This table holds calculated effective hole mass, minimum direct gap and maximum zone-centre phonon frequency without LO shift for 10 crystals that contain aluminium. The method is PBE+D3(BJ), the program VASP.

```
crystal    structure  hole mass (mₑ)  minimum direct gap (eV)  max. phonon at Γ, no LO shift (cm⁻¹)
AlB2N3      P6_3/mmc             2.3                      2.4                               1418.02
Al4Se3S         P3m1             0.5                      2.2                                471.13
AlAs        wurtzite             0.3                      1.8                                363.37
AlGa5N6        P-6m2             1.7                      1.7                                783.58
Al4As3P           Cm             0.3                      1.7                                419.57
GaAlP2          P3m1             0.3                      1.7                                441.99
Al4Se3S           Pm             0.5                      1.2                                469.58
HfZnAl2O6      P-3m1             1.7                      1.2                                931.39
AlB3P2N2        Pmm2             0.3                      1.2                               1386.88
AlGaSbAs         R3m             0.1                      0.4                                327.08
```

The maximum zone-centre phonon frequency without LO shift ranges from 327.08 cm⁻¹ for AlGaSbAs to 1418.02 cm⁻¹ for AlB2N3. In most cases, the crystals with the larger effective hole mass also have the higher maximum zone-centre phonon frequency without LO shift.

Against this tendency, Al4Se3S (P3m1) has a larger effective hole mass than AlB3P2N2 (0.5 mₑ against 0.3 mₑ) and yet a lower maximum zone-centre phonon frequency without LO shift (471.13 cm⁻¹ against 1386.88 cm⁻¹). The 3 crystals that contain nitrogen have a mean maximum zone-centre phonon frequency without LO shift of 1196.16 cm⁻¹, the others one of 489.16 cm⁻¹.